### Calculated values of maximum zone-centre phonon frequency without LO shift, minimum optical phonon frequency and volume per atom for crystals of space group P6_3mc

For 14 crystals of space group P6_3mc, the following table gives the maximum zone-centre phonon frequency without LO shift, minimum optical phonon frequency and volume per atom. These values come from calculations with MACE-MPA-0, carried out in MACE.

```
crystal,"max. phonon at Γ, no LO shift (cm⁻¹)",min. optical phonon at Γ (cm⁻¹),volume per atom (Å³)
CoAgO2,477,-47.88,10.98
MoSiC2,659,80.56,11.64
MgCu6O4,534,-107.89,11.66
MgZn4O5,541,32.98,12.36
GeC,688,108.45,12.38
AlIn2N3,719,53.86,14.24
MgAg6O4,530,-59.70,14.51
ZrAlWC,470,55.61,14.88
Sr3GaPO7,1129,-157.25,16.57
CuS,302,26.18,18.03
Ge3Sn,239,42.50,26.34
SiSn,307,34.48,27.34
La7Co3,125,12.19,27.83
HgCdTe2,145,18.77,36.91
```

If we order the crystals by maximum zone-centre phonon frequency without LO shift, we see that those with a higher maximum zone-centre phonon frequency without LO shift mostly have a smaller volume per atom, though not in every case. Compare Sr3GaPO7 with CoAgO2: Sr3GaPO7 has the higher maximum zone-centre phonon frequency without LO shift, 1129 cm⁻¹ against 477 cm⁻¹, while its volume per atom of 16.57 Å³ is larger than the 10.98 Å³ of CoAgO2. Of all the crystals in the table, HgCdTe2 has the largest volume per atom, at 36.91 Å³, whereas CoAgO2 has the smallest volume per atom, at 10.98 Å³. Averaged over the 5 crystals that contain oxygen, the volume per atom comes to 13.22 Å³. The remaining crystals give a mean of 21.07 Å³.

The table lists phonon frequencies, and any negative value among them denotes an imaginary frequency. When such a value appears, the structure is not stable in the form considered.